### Calculated elastic constant C13 and Young's modulus of crystals of space group P6/mmm

For 20 crystals of space group P6/mmm, the table gives the elastic constant C13 and Young's modulus as calculated with PET-OMat-S in UPET.

| crystal | C13 (GPa) | Young's modulus (GPa) |
|---|---|---|
| NaLaPt10 | 124 | 179.5 |
| ThZn2 | 54 | 92.5 |
| Ta | 69 | 106.8 |
| LuCo3Ag2 | 66 | 140.9 |
| TmCo3Ag2 | 66 | 139.5 |
| Co6MoSi6 | 134 | 335.6 |
| ZrAg3B2 | 112 | 142.5 |
| CaHfNi10 | 96 | 195.0 |
| CaTiCo10 | 95 | 85.6 |
| CaLi9Co2 | 9 | 23.8 |
| BaZrNi10 | 93 | 151.1 |
| Hf4Tl3 | 50 | 146.8 |
| MgCo6Si6 | 98 | 265.5 |
| Fe3Ge2Pb | 37 | 157.2 |
| LuPt5 | 121 | 186.2 |
| LaNi3Sn2 | 72 | 117.7 |
| ThNi5 | 104 | 179.7 |
| CeYCo6B4 | 153 | 286.2 |
| ThPt5 | 133 | 200.1 |
| LaRu3Sn2 | 102 | 144.0 |

In most cases, where the elastic constant C13 is higher, the Young's modulus is higher too. CaTiCo10 and Fe3Ge2Pb go against this tendency: CaTiCo10 has the higher elastic constant C13 of the two (95 GPa against 37 GPa), yet its Young's modulus, 85.6 GPa, is lower than that of Fe3Ge2Pb, 157.2 GPa. The tendency also fails for NaLaPt10 and MgCo6Si6. Of the two, NaLaPt10 has the higher elastic constant C13, at 124 GPa against 98 GPa, while its Young's modulus (179.5 GPa) is lower than that of MgCo6Si6 (265.5 GPa). Although the elastic constant C13 of Co6MoSi6 (134 GPa) is close to that of ThPt5 (133 GPa), their Young's moduli differ clearly, at 335.6 GPa and 200.1 GPa.